The table holds the mean nearest-neighbour distance and work function of 8 sheets that contain tellurium. All values are my own calculations with r2SCAN+D3(BJ), run in the unnamed code.

\begin{tabular}{lrrr}
\hline
crystal & form & mean nearest-neighbour distance (Å) & work function (eV) \\
\hline
Hf2Te3S & 2 layers & 2.70 & 4.835 \\
ZrTe5 & 2 layers & 2.88 & 4.428 \\
Hf3TiTe8 & 2 layers & 2.83 & 4.941 \\
Zr3TiTe8 & 3 layers & 2.84 & 5.029 \\
Zr2Te3Se & 3 layers & 2.81 & 5.064 \\
Sn2Te3Se & single layer & 2.84 & 5.346 \\
CuTe & single layer & 2.59 & 4.656 \\
TiTe2 & single layer & 2.77 & 4.950 \\
\hline
\end{tabular}

In this set the work function is smallest for ZrTe5 (4.428 eV) and largest for Sn2Te3Se (5.346 eV). There is no clear tendency linking the work function to the mean nearest-neighbour distance among these crystals.